Computed longitudinal speed of sound, volume per atom, elastic constant C33 and elastic constant C11 of crystals that contain arsenic

This page collects calculated values of longitudinal speed of sound, volume per atom, elastic constant C33 and elastic constant C11 for 7 crystals that contain arsenic. All calculations were carried out in the unnamed plane-wave code with PBEsol.

\begin{tabular}{lrrrrr}
\hline
crystal & structure & longitudinal speed of sound (km/s) & volume per atom (Å³) & C33 (GPa) & C11 (GPa) \\
\hline
CdSnAs2 & I-42d & 3.91 & 27.9 & 74 & 75.74 \\
Al2InAs2P & P3m1 & 5.39 & 23.7 & 135 & 126.31 \\
Al7As6P & R3 & 6.02 & 22.5 & 144 & 135.87 \\
NbAs & I4\_1md & 6.06 & 17.1 & 239 & 292.17 \\
In5As3P2 & R3m & 4.29 & 27.0 & 111 & 103.50 \\
In2CuAsS2 & I-4m2 & 4.41 & 23.1 & 84 & 113.88 \\
AlIn4As5 & R3m & 4.25 & 27.1 & 109 & 100.92 \\
\hline
\end{tabular}

The volumes per atom and longitudinal speeds of sound broadly run against each other: where the volume per atom is larger, the longitudinal speed of sound is mostly lower. One departure concerns Al2InAs2P and In2CuAsS2. The volume per atom is 23.7 Å³ for Al2InAs2P and 23.1 Å³ for In2CuAsS2, while the longitudinal speed of sound is 5.39 km/s and 4.41 km/s respectively, so the longitudinal speed of sound of Al2InAs2P is higher despite the larger volume per atom. Among the crystals listed, CdSnAs2 has the largest volume per atom, at 27.9 Å³, while NbAs has the smallest, at 17.1 Å³.